Calculated maximum shift of a host atom, outward shift of the neighbours and defect formation energy in point defects in crystals that contain nitrogen

Here 11 point defects in crystals that contain nitrogen are listed with maximum shift of a host atom, outward shift of the neighbours and defect formation energy. These values were calculated in SevenNet with SevenNet-0.

\begin{tabular}{lrrrrr}
\hline
crystal & crystal structure & defect & max. shift of a host atom (Å) & mean outward shift of neighbours (Å) & defect formation energy (eV) \\
\hline
GaInAsN & P3m1 & N vacancy, cell of 35 atoms & 0.4 & -0.38 & 0.3 \\
GaInN2 & P3m1 & N vacancy (next to 1 Ga and 3 In), +1\% biaxial strain in the (0001) plane, cell of 35 atoms & 0.2 & -0.11 & 1.5 \\
Zr2N & P4\_2/mnm & Zr vacancy, cell of 23 atoms & 0.2 & 0.16 & 2.9 \\
AlFe3N4 & R3m & Fe vacancy (site 1 of 3), cell of 31 atoms & 0.2 & 0.06 & 1.4 \\
AlGaIn4N6 & P3m1 & N vacancy (site 6 of 6), cell of 35 atoms & 0.2 & -0.13 & 1.0 \\
ZrHfCN & P3m1 & N vacancy, cell of 35 atoms & 0.1 & 0.06 & 3.0 \\
Zr5CN4 & R-3m & Zr vacancy (site 1 of 3), cell of 29 atoms & 0.1 & 0.13 & 3.3 \\
HfTiN2 & Cm & Hf vacancy (site 3 of 3), cell of 23 atoms & 0.1 & 0.08 & 3.3 \\
NbVN2 & Pmma & Nb-on-V antisite, cell of 32 atoms & 0.1 & 0.05 & 0.0 \\
TaWN2 & P-6m2 & W-on-Ta antisite, −1.2\% biaxial strain in the (0001) plane, cell of 36 atoms & 0.0 & 0.03 & 1.7 \\
NbN & WC type & N vacancy, cell of 35 atoms & 0.0 & 0.03 & 1.2 \\
\hline
\end{tabular}

In most pairs of crystals, the one with the larger outward shift of the neighbours also has the higher defect formation energy. One exception is the Nb-on-V antisite in NbVN2. Its outward shift of the neighbours of 0.05 Å exceeds the -0.11 Å of the N vacancy in GaInN2. Its defect formation energy, 0.0 eV, is nevertheless lower than the 1.5 eV of the N vacancy in GaInN2. The 3 crystals that contain indium have a mean outward shift of the neighbours of -0.21 Å. For the others the mean is 0.07 Å. The outward shift of the neighbours is largest for the Zr vacancy in Zr2N (0.16 Å). It is smallest for the N vacancy in GaInAsN (-0.38 Å). The defects are neutral. Their energies refer to atoms exchanged with the pure elements.